Using PBEsol as implemented in GPAW 26.7.0, we computed the density of states near the Fermi level and degree of spin polarisation near the Fermi level of 14 crystals of four elements. The table below summarizes these values.

<table>
<tr><th>crystal</th><th>structure</th><th>DOS within 0.2 eV of the Fermi level (states/eV per atom)</th><th>degree of spin polarisation (%)</th></tr>
<tr><td>Mg2MnZnO4</td><td>P4mm</td><td>0.072</td><td>25.7</td></tr>
<tr><td>Cs2NaMnF6</td><td>Fm-3m</td><td>0.491</td><td>100.0</td></tr>
<tr><td>LaFe2BiO6</td><td>P4/mmm</td><td>0.497</td><td>66.3</td></tr>
<tr><td>CrW3CN3</td><td>Pm</td><td>0.518</td><td>13.9</td></tr>
<tr><td>CaCo2AsP</td><td>I4mm</td><td>0.565</td><td>27.4</td></tr>
<tr><td>CrMoGe2S2</td><td>P2/m</td><td>0.603</td><td>14.8</td></tr>
<tr><td>Ca2ScMnBi4</td><td>P-4m2</td><td>0.635</td><td>56.9</td></tr>
<tr><td>Mn4CdP4S</td><td>I4/mmm</td><td>0.648</td><td>39.3</td></tr>
<tr><td>CaCoSeO</td><td>Cmcm</td><td>0.714</td><td>20.5</td></tr>
<tr><td>Mn2CoNiGe2</td><td>P-6m2</td><td>0.775</td><td>16.6</td></tr>
<tr><td>CoNi3GePb</td><td>P3m1</td><td>0.833</td><td>3.4</td></tr>
<tr><td>In2Co2NiAu</td><td>P3m1</td><td>0.862</td><td>42.6</td></tr>
<tr><td>Co3Pd3Si2Ge</td><td>P-6</td><td>0.917</td><td>46.6</td></tr>
<tr><td>ZrCoMoSi2</td><td>I-4m2</td><td>0.974</td><td>25.7</td></tr>
</table>

Among these crystals, ZrCoMoSi2 has the highest density of states near the Fermi level at 0.974 states/eV per atom, while Mg2MnZnO4 has the lowest at 0.072 states/eV per atom. The data give no clear sign that the degree of spin polarisation near the Fermi level depends on the density of states near the Fermi level in this set. The mean density of states near the Fermi level is 0.806 states/eV per atom among the 7 crystals that contain cobalt and 0.495 states/eV per atom among the rest.